Calculated c-axis product of resistivity and mean free path and basal-plane Drude plasma energy of elemental crystals

We calculated the c-axis product of resistivity and mean free path and basal-plane Drude plasma energy of 8 elemental crystals. The calculations used LDA and were run in SIESTA.

\begin{tabular}{lrr}
\hline
crystal & c-axis product of resistivity and mean free path (×10⁻¹⁶ Ω m²) & basal-plane Drude plasma energy (eV) \\
\hline
Si (I4\_1/amd) & 6.11 & 10.54 \\
Tl (hcp) & 8.51 & 7.45 \\
Ag (hcp) & 8.48 & 9.36 \\
Sn (I4\_1/amd) & 9.28 & 9.54 \\
Sb (R-3m) & 102.40 & 2.82 \\
Ti (hcp) & 9.56 & 4.07 \\
Al (I4\_1/amd) & 4.29 & 12.12 \\
In (I4/mmm) & 7.35 & 11.21 \\
\hline
\end{tabular}

The highest basal-plane Drude plasma energy belongs to Al, at 12.12 eV. The lowest belongs to Sb, at 2.82 eV. As a tendency, the c-axis product of resistivity and mean free path is smaller in crystals whose basal-plane Drude plasma energy is higher. Sn and Tl break the tendency. With 9.54 eV, Sn has a higher basal-plane Drude plasma energy than Tl, which has 7.45 eV. Yet the c-axis product of resistivity and mean free path of Sn, 9.28 ×10⁻¹⁶ Ω m², is larger than that of Tl, 8.51 ×10⁻¹⁶ Ω m².